## Point defects in crystals that contain magnesium: maximum gap near the Fermi level and outward shift of the neighbours

This table holds calculated values of the maximum gap near the Fermi level and outward shift of the neighbours for 13 point defects in crystals that contain magnesium. The calculations were done in VASP at the PBE level.

```
crystal     crystal structure                                                                                 defect  max. gap near the Fermi level (eV)  mean outward shift of neighbours (Å)
MgF2                     Imma                                              F vacancy (2-fold site), cell of 23 atoms                                 4.5                                -0.103
MgCdW2O8                   P2                                       Mg-on-W antisite (4-fold site), cell of 24 atoms                                 2.3                                 0.135
MgTe                 wurtzite                 Mg vacancy, −0.5% biaxial strain in the (0001) plane, cell of 35 atoms                                 2.2                                -0.085
MgZnSn2O6                  R3                                                           Zn vacancy, cell of 39 atoms                                 2.0                                 0.166
Mg3Zn5O8                 Imm2                                              O vacancy (site 4 of 4), cell of 31 atoms                                 1.7                                -0.116
Mg2Zn3O5                  R3m                                      Mg-on-Zn antisite (site 1 of 3), cell of 30 atoms                                 1.5                                -0.020
Mg3Zn2CdO6                 Cm                                      Mg-on-Zn antisite (site 2 of 2), cell of 36 atoms                                 1.5                                -0.021
MgZnCd2Te4                I-4                                                    Mg-on-Zn antisite, cell of 32 atoms                                 1.2                                 0.102
MgCdSn2O6                  R3                                             Sn vacancy (site 1 of 2), cell of 39 atoms                                 1.1                                 0.279
MgCd5Te3S3                 Pm                                             S vacancy (next to 4 Cd), cell of 23 atoms                                 1.0                                -0.110
Mg4Te3S                 P-4m2  Mg vacancy (next to 4 Te), +0.75% biaxial strain in the (001) plane, cell of 31 atoms                                 0.7                                 0.310
MgPb2Se2S               P-3m1                                                            S vacancy, cell of 23 atoms                                 0.6                                -0.075
MgZn5O6                  P3m1                                              O vacancy (site 6 of 6), cell of 35 atoms                                 0.6                                -0.069
```

Knowing the maximum gap near the Fermi level of a crystal here tells us little about its outward shift of the neighbours. The 3 crystals that contain sulfur have a mean maximum gap near the Fermi level of 0.8 eV, while the others have a mean of 1.9 eV.